The table lists the volume per atom and density of 14 elemental crystals, calculated with GFN1-xTB in tblite 0.8.0.

| crystal | volume per atom (Å³) | density (g/cm³) |
|---|---|---|
| Pd (P6_3/mmc) | 15.88 | 11.13 |
| Ru (Fmm2) | 14.31 | 11.73 |
| Pd (Cmcm) | 16.34 | 10.81 |
| Ge (P4_2/mnm) | 27.17 | 4.44 |
| Pd (R-3m) | 15.86 | 11.14 |
| Ti (bcc) | 17.80 | 4.47 |
| Nb (fcc) | 19.13 | 8.06 |
| Ge (C2/m) | 25.16 | 4.79 |
| Ag (hcp) | 18.91 | 9.47 |
| Ag (bcc) | 19.06 | 9.40 |
| Pd (I4/mmm) | 15.81 | 11.18 |
| Ge (P6_3/mmc) | 24.35 | 4.95 |
| Ag (Cmcm) | 19.73 | 9.08 |
| Ti (P6/mmm) | 18.18 | 4.37 |

In general, the density falls as the volume per atom rises, although not in every case. Counter to this tendency, the density of Ge (P6_3/mmc) (4.95 g/cm³) is higher than that of Ti (P6/mmm) (4.37 g/cm³), even though the volume per atom of Ge (P6_3/mmc) is larger (24.35 Å³ vs 18.18 Å³). Density equals the mean atomic mass over the volume per atom. For Ge (P6_3/mmc) the mean atomic mass is 72.6 u, for Ti (P6/mmm) it is 47.9 u, and this gap is large enough that Ge (P6_3/mmc) ends up denser despite its larger volume per atom.